# Notes on formation energy and density of states near the Fermi level in crystals that contain iron

Below are 14 crystals that contain iron with their formation energy and density of states near the Fermi level. All values were calculated in VASP 6.6.1 at the PBEsol level.

```
crystal,formation energy (eV/atom),DOS within 0.2 eV of the Fermi level (states/eV per atom)
Mn2Fe2Co (C2/m),0.08,1.4
FeNi2Pt2 (Imm2),-0.08,1.1
Mn3FeTe4 (P-3m1),-0.02,0.8
MnFe2Co (P2/m),0.08,1.4
LaFeRu2O6 (R3),-1.60,0.5
Fe2Co3Ni3 (Fmmm),-0.04,0.8
FeCoNi2 (R3m),0.08,1.2
LuFeBC (P4mm),-0.24,0.6
Li2FeCuO4 (I-4m2),-1.42,0.6
Fe4N (P-43m),0.21,1.2
Sr2AlFeO6 (P4/mmm),-2.46,0.3
Fe3Cu5 (P4mm),0.11,0.7
Fe2B (I4/mcm),-0.37,0.8
FeCoN2 (P-4m2),-0.20,0.6
```

There is a general tendency here for a higher formation energy to go with a higher density of states near the Fermi level. Compare Fe3Cu5 with FeNi2Pt2: Fe3Cu5 has the higher formation energy (0.11 eV/atom against −0.08 eV/atom) but the lower density of states near the Fermi level (0.7 states/eV per atom against 1.1 states/eV per atom). For the 3 entries that contain oxygen, the mean formation energy comes to −1.83 eV/atom, against −0.04 eV/atom for the others.